The following table holds c-axis product of resistivity and mean free path, basal-plane Drude plasma energy and formation energy of 7 crystals of space group I4/mmm, as computed with r2SCAN in the unnamed code. We take the mean atomic mass from the formula, not from the calculations.

```
crystal   c-axis product of resistivity and mean free path (×10⁻¹⁶ Ω m²)  mean atomic mass (u)  basal-plane Drude plasma energy (eV)  formation energy (eV/atom)
CaNi2P2                                                            10.25                    44                                 4.352                       −0.93
TiTa2C3                                                             8.53                    74                                 6.863                       −0.90
BaNi2As2                                                           29.47                    81                                 5.237                       −0.75
ZrTa2C3                                                             8.74                    82                                 6.719                       −0.85
HfTa2C3                                                             8.65                    96                                 6.761                       −0.89
Ru2Mo                                                               5.26                    99                                 8.172                        0.12
Ag3Pt                                                              11.80                   130                                 6.695                       −0.01
```

Among these crystals, Ru2Mo shows the highest basal-plane Drude plasma energy (8.172 eV), while CaNi2P2 shows the lowest (4.352 eV). The table shows the basal-plane Drude plasma energy mostly running against the c-axis product of resistivity and mean free path: larger c-axis product of resistivity and mean free path, lower basal-plane Drude plasma energy.

Not every pair follows the pattern. For BaNi2As2 and CaNi2P2, the c-axis products of resistivity and mean free path are 29.47 ×10⁻¹⁶ Ω m² and 10.25 ×10⁻¹⁶ Ω m², so BaNi2As2 has the larger c-axis product of resistivity and mean free path, yet the basal-plane Drude plasma energies are 5.237 eV and 4.352 eV, and the basal-plane Drude plasma energy of BaNi2As2 is the higher one. We follow one element down its group while the rest stays fixed: TiTa2C3 6.863 eV, ZrTa2C3 6.719 eV, HfTa2C3 6.761 eV. The basal-plane Drude plasma energy shows no steady trend.